The following table holds calculated maximum gap near the Fermi level and substitution energy for 11 point defects in crystals that contain iron. We run all calculations with PBE in GPAW 26.7.0.

\begin{tabular}{lrrrr}
\hline
crystal & crystal structure & defect & max. gap near the Fermi level (eV) & substitution energy (eV) \\
\hline
FeAsO3 & R3m & Ti-doped, cell of 30 atoms & 1.1 & -5.0 \\
NbAlFe2 & Heusler & Ta-doped, cell of 32 atoms & 0.3 & -0.2 \\
FeS2 & Pa-3 & Co-doped, cell of 24 atoms & 0.3 & 0.5 \\
ScFeBi2O6 & R3 & Pb-doped, cell of 30 atoms & 0.4 & 0.8 \\
AlFeBi2O6 & R3 & Cd-doped, cell of 30 atoms & 0.2 & 1.1 \\
BaHfFe2O6 & R3 & Co-doped, cell of 30 atoms & 0.3 & 1.3 \\
Fe2BiSbO6 & R3 & Pb-doped, cell of 40 atoms & 0.5 & 1.6 \\
FeSe2 & Pnnm & I-doped, cell of 24 atoms & 0.2 & 1.7 \\
NbFeSb & half-Heusler & W-doped, cell of 24 atoms & 0.4 & 1.9 \\
BaTiFe2O6 & R3 & Sb-doped, cell of 40 atoms & 0.8 & 5.0 \\
TiFeO3 & R3c & Pb-doped, cell of 40 atoms & 0.7 & 5.8 \\
\hline
\end{tabular}

The substitution energy ranges from −5.0 eV for Ti-doped FeAsO3 to 5.8 eV for Pb-doped TiFeO3. Across the table, substitution energy and maximum gap near the Fermi level vary without a clear pattern between them. Each defect is neutral, and its energy counts atoms exchanged with the pure elements.